**Point defects in crystals that contain iron: computed maximum shift of a host atom and outward shift of the neighbours**

We calculate the maximum shift of a host atom and outward shift of the neighbours of 11 point defects in crystals that contain iron with EAM, using LAMMPS 22 Jul 2025, and collect the results in the table below.

```
crystal    crystal structure                                                                                              defect  max. shift of a host atom (Å)  mean outward shift of neighbours (Å)
FeNiPt2               P4/mmm                                                                        Pt vacancy, cell of 31 atoms                          0.077                                -0.065
Fe2Ni                 I4/mmm                               Fe vacancy, −0.5% biaxial strain in the (001) plane, cell of 26 atoms                          0.177                                -0.047
FeCo6Pt               P4/mmm                                                Co vacancy (next to 8 Co and 4 Pt), cell of 31 atoms                          0.108                                -0.040
Fe6CoPt                 R-3m                                                                        Pt vacancy, cell of 31 atoms                          0.100                                -0.034
Fe2Co3Pt3              P-4m2                                          Co vacancy (next to 4 Co, 4 Fe and 4 Pt), cell of 31 atoms                          0.080                                -0.028
Fe4CoNi3                Cmmm                                          Ni vacancy (next to 2 Co, 8 Fe and 2 Ni), cell of 31 atoms                          0.032                                -0.027
FeNi                    Fmmm                                                Ni vacancy (next to 7 Fe and 5 Ni), cell of 31 atoms                          0.093                                -0.019
Fe2Ni3Pt3              P-4m2  Ni-on-Fe antisite (next to 4 Ni and 8 Pt), −2% biaxial strain in the (001) plane, cell of 32 atoms                          0.005                                -0.001
Fe2Co3Ni3               P4mm                                         Ni-on-Fe antisite (next to 4 Co and 8 Ni), cell of 32 atoms                          0.003                                 0.001
FePd                  P4/mmm                        Pd-on-Fe antisite, +1.2% biaxial strain in the (001) plane, cell of 32 atoms                          0.032                                 0.027
TaFe2            cubic Laves                                                                 Ta-on-Fe antisite, cell of 24 atoms                          0.061                                 0.055
```

The outward shift of the neighbours is largest for the Ta-on-Fe antisite in TaFe2, at 0.055 Å, and smallest for the Pt vacancy in FeNiPt2, at -0.065 Å. The maximum shift of a host atom and the outward shift of the neighbours tend to run in opposite directions: where the maximum shift of a host atom is larger, the outward shift of the neighbours is usually smaller. A comparison of the Pt vacancy in Fe6CoPt and the Pt vacancy in FeNiPt2 runs against this tendency. The Pt vacancy in Fe6CoPt has the larger maximum shift of a host atom of the two (0.100 Å against 0.077 Å), while its outward shift of the neighbours (-0.034 Å) is larger than that of the Pt vacancy in FeNiPt2 (-0.065 Å).